## Crystals that contain tungsten: formation energy, volume per atom and density

The table below lists the formation energy, volume per atom and density of 10 crystals that contain tungsten, calculated with MACE-MPA-0 in MACE. The mean atomic mass is obtained from the formula of each compound and is therefore not an outcome of the calculations.

| crystal | structure | formation energy (eV/atom) | mean atomic mass (u) | volume per atom (Å³) | density (g/cm³) |
|---|---|---|---|---|---|
| RuWCN | Pmm2 | 0.139 | 78 | 9.8 | 13.141 |
| Al10WMo | P312 | -0.201 | 46 | 15.1 | 5.023 |
| WMoN | Imma | -0.205 | 98 | 12.2 | 13.313 |
| W3Si4Ge2 | C2/m | -0.205 | 90 | 14.1 | 10.604 |
| WMo3N2 | Imm2 | -0.236 | 83 | 12.2 | 11.290 |
| NbAl6W | C2/m | -0.309 | 55 | 14.8 | 6.138 |
| TaWMoN3 | P-6 | -0.421 | 84 | 10.8 | 12.890 |
| HfWS8 | P422 | -0.522 | 62 | 19.6 | 5.250 |
| TaWN2 | P-3m1 | -0.573 | 98 | 10.4 | 15.625 |
| Ti2WN3 | P-3m1 | -1.190 | 54 | 9.8 | 9.116 |

Separating out the 6 crystals that contain nitrogen gives a mean volume per atom of 10.9 Å³ for this subset and 15.9 Å³ for the others. Crystals with a higher density tend to have a smaller volume per atom, although the relation is not strict. The trend does not hold for all pairs. The density of WMoN is higher than that of Ti2WN3 (13.313 g/cm³ against 9.116 g/cm³), but its volume per atom is larger (12.2 Å³ against 9.8 Å³). WMoN has the larger volume per atom, yet it is denser than Ti2WN3. Its atoms are heavier on average (98 u against 54 u), and that accounts for the difference in density.